Calculations with PBE, carried out in CP2K, give the formation energy and volume per atom of the 10 crystals that contain germanium listed below. The mean atomic mass follows from the chemical formula alone and is not a result of the calculations.

\begin{tabular}{lrrr}
\hline
crystal & mean atomic mass (u) & formation energy (eV/atom) & volume per atom (Å³) \\
\hline
Zr4CdGeC2 (P-6m2) & 71.74 & -0.734 & 17.7 \\
TiNbGe2 (Cmmm) & 71.51 & -0.343 & 16.8 \\
GeSn4Te2S3 (R3m) & 89.88 & -0.301 & 27.7 \\
Ge2SnTeSe2 (P3m1) & 91.59 & -0.242 & 27.1 \\
ZrMoSiGe (Pmmm) & 71.97 & -0.230 & 16.9 \\
V2CoRuGe2 (Pmn2\_1) & 67.86 & -0.195 & 13.9 \\
Si4Ge7Sn3 (Cm) & 69.78 & 0.085 & 25.3 \\
GeSiC2 (P-4m2) & 31.18 & 0.110 & 11.3 \\
ZrSi3Ge3C (R3m) & 50.67 & 0.206 & 19.1 \\
GeSiC2 (C2/m) & 31.18 & 0.708 & 11.5 \\
\hline
\end{tabular}

Where the mean atomic mass is higher, the volume per atom is mostly larger too. For TiNbGe2 and ZrSi3Ge3C the tendency does not hold. With 71.51 u, the mean atomic mass of TiNbGe2 is higher than the 50.67 u of ZrSi3Ge3C, yet its volume per atom, 16.8 Å³, is smaller than 19.1 Å³.

Likewise, ZrMoSiGe has a higher mean atomic mass than Si4Ge7Sn3 (71.97 u versus 69.78 u), while its volume per atom is smaller, with 16.9 Å³ for ZrMoSiGe against 25.3 Å³ for Si4Ge7Sn3. A mean volume per atom of 26.7 Å³ is found for the 3 crystals that contain tin, compared with 15.3 Å³ for the others.